## Band gap, elastic constant C11 and Debye temperature for a set of crystals of four elements

The table lists the band gap, elastic constant C11 and Debye temperature of 12 crystals of four elements, all calculated with r2SCAN in the unnamed code.

```
crystal     structure  band gap (eV)  C11 (GPa)  elastic Debye temperature (K)
Sr2FeBiO6       Fm-3m          0.000      253.2                          478.7
Cd5HgSe3S3       P3m1          0.604       81.7                          187.6
Ti2NbCN2         P3m1          0.000      544.3                          849.0
GaIn5SbP5        P3m1          0.000      105.9                          282.2
Ca2LiReO6       Fm-3m          2.004      183.9                          500.9
SrMnWO6          P312          2.475      243.5                          409.1
Ba2GaOsO6       Fm-3m          0.789      257.8                          470.5
ZrHf2C2N        P-3m1          0.000      508.5                          597.3
Ba2InOsO6       Fm-3m          1.035      285.9                          451.8
ZrHfNb2N4       P-6m2          0.000      545.2                          623.8
AlIn3As3N        P3m1          0.000      110.6                          278.9
Zn2SiSnP4         I-4          1.464      128.3                          424.6
```

The Debye temperature ranged from 187.6 K for Cd5HgSe3S3 to 849.0 K for Ti2NbCN2. Crystals with a higher Debye temperature mostly had a higher elastic constant C11 as well. One counterexample was Ca2LiReO6, whose Debye temperature of 500.9 K was higher than that of Ba2InOsO6, at 451.8 K. Its elastic constant C11, 183.9 GPa, was nevertheless lower than the 285.9 GPa found for Ba2InOsO6.